Below are 17 films that contain nickel with their mean nearest-neighbour distance, surface energy and work function, all calculated with r2SCAN using the unnamed plane-wave code.

```
crystal          crystal structure    film  mean nearest-neighbour distance (Å)  surface energy (J/m²)  work function (eV)
MgNi2Sn(110)               Heusler   6.5 Å                                2.557                    1.2               4.322
NiPdSi2(001)                P2_1/m  17.8 Å                                2.314                    1.8               4.677
La2InNi2(100)               P4/mbm  15.0 Å                                2.696                    1.1               2.536
NiPtSiGe(010)               Pmc2_1  17.9 Å                                2.352                    2.0               4.688
Ti2NiPtSi2(100)             Pmn2_1   5.6 Å                                2.388                    2.5               4.549
LuNi2Ge2(100)               I4/mmm   8.1 Å                                2.417                    1.7               4.411
Ni2SbAs(11-20)               P-6m2   5.6 Å                                2.392                    1.1               4.777
TiNiSi4(11-20)                R-3m   7.3 Å                                2.322                    1.6               4.618
NiW(110)                    P4/mmm   5.6 Å                                2.551                    3.1               4.348
Ni4PdPt2(11-20)                R3m   4.0 Å                                2.450                    2.1               4.581
Ni3Se4(001)                   C2/m   5.3 Å                                2.224                    0.7               5.411
Ta2Ni3(100)                 P4/nmm   6.3 Å                                2.467                    3.1               4.212
NiPdSn4(101)                P4/mmm  14.6 Å                                2.694                    0.6               4.314
NiCu2(110)                fluorite   9.4 Å                                2.324                    1.5               4.831
Ni3Sn2(001)                   Pnma   8.2 Å                                2.501                    1.3               4.740
Ti2NiSn(100)                  Ama2   6.8 Å                                2.568                    1.3               4.189
CoNi2Si6(100)               I4/mmm   7.6 Å                                2.298                    1.6               5.002
```

- MgNi2Sn(110) and NiW(110) have nearly the same mean nearest-neighbour distance (2.557 Å and 2.551 Å), but their surface energy differs clearly: 1.2 J/m² against 3.1 J/m².
- Across this table, mean nearest-neighbour distance and surface energy vary without a clear connection.
- Averaged over the 4 crystals that contain tin, the surface energy is 1.1 J/m², against 1.8 J/m² for the others.